**Crystals that contain oxygen: static permittivity, effective electron mass, formation energy and refractive index**

We calculated the static permittivity, effective electron mass, formation energy and refractive index for 7 crystals that contain oxygen using LDA in VASP, and the results are gathered in the table.

```
crystal      structure  static relative permittivity  electron mass (mₑ)  formation energy (eV/atom)  long-wavelength refractive index
SiGe3O8           Immm                            12                0.31                       -2.35                              2.01
MgHfO3            P4mm                            34                0.39                       -3.24                              1.98
Ba4Zr3HfO12      Im-3m                            50                0.46                       -3.72                              2.21
GaPO4           P3_121                             6                0.49                       -2.46                              1.67
LaScO3           P-6m2                            15                0.51                       -3.56                              2.01
LiAlO2            R-3m                            11                0.56                       -2.89                              1.74
Li2HfO3           C2/m                            16                0.84                       -3.17                              1.95
```

The refractive index spans a range from 1.67 for GaPO4 up to 2.21 for Ba4Zr3HfO12, which mark the lowest and highest values in the set. The static permittivity mostly follows the refractive index. Crystals whose refractive index is higher generally show a higher static permittivity. There are exceptions, SiGe3O8 among them. Its refractive index (2.01) is higher than that of Li2HfO3 (1.95), while its static permittivity (12) is lower than that of Li2HfO3 (16). A mean refractive index of 2.05 is found for the 3 crystals that contain hafnium, against 1.86 for the remaining ones.